# Crystals of space group P-3m1: formation energy, elastic constant C33 and transverse speed of sound

Calculations with PBEsol in the unnamed plane-wave code gave the formation energy, elastic constant C33 and transverse speed of sound of 14 crystals of space group P-3m1, which are collected in this table.

| crystal | formation energy (eV/atom) | C33 (GPa) | transverse speed of sound (km/s) |
|---|---|---|---|
| Ag2AuSn | 0.04 | 149.43 | 1.4 |
| CuAgSn2 | −0.04 | 135.91 | 1.9 |
| ZnIn2Ni | −0.07 | 152.62 | 1.8 |
| CuAu5Sn6 | −0.20 | 166.08 | 1.5 |
| LaSi2Ge2 | −0.30 | 112.09 | 2.5 |
| Al3NiCu2 | −0.37 | 300.53 | 3.2 |
| Bi2Se3 | −0.37 | 27.03 | 1.3 |
| TaNb2C3 | −0.65 | 568.79 | 4.7 |
| Zr2RuN3 | −1.20 | 443.48 | 4.5 |
| HfTi2C2N | −1.26 | 522.83 | 4.9 |
| Y2Se3 | −1.78 | 68.55 | 1.7 |
| Zr2HfN3 | −1.92 | 442.18 | 4.2 |
| Sr3SeS2 | −2.16 | 83.03 | 2.8 |
| ScGa2InO6 | −2.28 | 278.30 | 3.7 |

Of the crystals in the table, TaNb2C3 had the highest elastic constant C33, at 568.79 GPa, and Bi2Se3 the lowest, at 27.03 GPa. Crystals with a higher elastic constant C33 mostly had a higher transverse speed of sound as well. One counterexample was CuAu5Sn6, whose elastic constant C33 of 166.08 GPa was higher than that of Sr3SeS2, at 83.03 GPa. Its transverse speed of sound, 1.5 km/s, was nevertheless lower than the 2.8 km/s found for Sr3SeS2. A mean elastic constant C33 of 469.50 GPa was found for the 3 crystals that contain nitrogen, compared with 185.67 GPa for the remaining ones.